## Crystals of space group I4/mmm and their calculated elastic constant C13 and Young's modulus

The table lists the elastic constant C13 and Young's modulus of 10 crystals of space group I4/mmm, calculated with PET-MAD-S 1.6 in UPET.

| crystal | C13 (GPa) | Young's modulus (GPa) |
|---|---|---|
| ZnPb2Te3 | 12.3 | 41.34 |
| SrLaBi | 23.5 | 53.52 |
| Rb2MgF4 | 24.3 | 63.54 |
| Bi2SeO2 | 43.4 | 77.86 |
| TiAl4Cu | 55.5 | 94.68 |
| Mg4PbS5 | 39.6 | 108.97 |
| Al4CuMo | 50.2 | 134.46 |
| ScAl8Cu4 | 59.1 | 141.09 |
| Al3Mo2 | 85.4 | 174.64 |
| Nb2Ru | 123.9 | 191.11 |

In general, the elastic constant C13 is higher where the Young's modulus is higher, although the trend is not strict. Mg4PbS5 and Bi2SeO2 run against this tendency. The Young's modulus of Mg4PbS5 is higher (108.97 GPa against 77.86 GPa), yet its elastic constant C13 is lower (39.6 GPa against 43.4 GPa).

Of the crystals listed, 4 contain aluminium. Their mean Young's modulus is 136.22 GPa, while that of the others is 89.39 GPa. In terms of Young's modulus, Nb2Ru (191.11 GPa) and ZnPb2Te3 (41.34 GPa) mark the two ends of the range.